Calculations with optB86b-vdW in VASP 6.6.1 supply the minimum direct gaps of 9 crystals of three elements, which the following table sets side by side. We take the structures as relaxed with r2SCAN+D3(BJ) and do not relax them again. One column, the mean atomic mass, stands apart: the formula determines it, not the calculations.

| crystal | structure | mean atomic mass (u) | minimum direct gap (eV) |
|---|---|---|---|
| GaInTe2 | P6_3mc | 110 | 0.212 |
| MoSeS | P-6m2 | 69 | 0.797 |
| HfPtS4 | P2/m | 84 | 0.966 |
| Mo3TeSe5 | Cm | 90 | 1.285 |
| MoTeSe | R3m | 101 | 1.292 |
| SnBr2F2 | Cmmm | 63 | 1.404 |
| H4C8N | P-1 | 9 | 1.479 |
| C4S3Cl4 | P-1 | 26 | 1.809 |
| AlClO | Pmmn | 26 | 6.184 |

Sort the crystals by mean atomic mass, and their minimum direct gaps mostly run the other way. The trend does not hold for MoTeSe and MoSeS. The mean atomic mass of MoTeSe (101 u) exceeds that of MoSeS (69 u), while the minimum direct gap of MoTeSe (1.292 eV) is larger than the 0.797 eV of MoSeS. AlClO has the largest minimum direct gap in the table, 6.184 eV, while GaInTe2 has the smallest, 0.212 eV.